This table lists the c-axis thermal expansion coefficient at 300 K and density of 8 crystals with the wurtzite structure. All values were calculated with PBEsol in VASP 6.6.1.

| crystal | c-axis thermal expansion coefficient at 300 K (×10⁻⁶/K) | density (g/cm³) |
|---|---|---|
| BeS | 5.35 | 2.402 |
| AlN | 2.55 | 3.253 |
| InP | 4.48 | 4.771 |
| BeTe | 7.17 | 5.135 |
| ZnSe | 6.79 | 5.345 |
| InAs | 5.22 | 5.574 |
| ZnTe | 8.12 | 5.732 |
| InN | 3.65 | 6.901 |

Sort the crystals by the density, and the c-axis thermal expansion coefficient at 300 K shows no clear pattern. The mean density is 5.749 g/cm³ for the 3 crystals that contain indium. It is 4.373 g/cm³ for all the others. The highest density belongs to InN (6.901 g/cm³). The lowest density belongs to BeS (2.402 g/cm³). Going down a group gives the series InN 6.901 g/cm³, InP 4.771 g/cm³, InAs 5.574 g/cm³. The density changes direction along the way.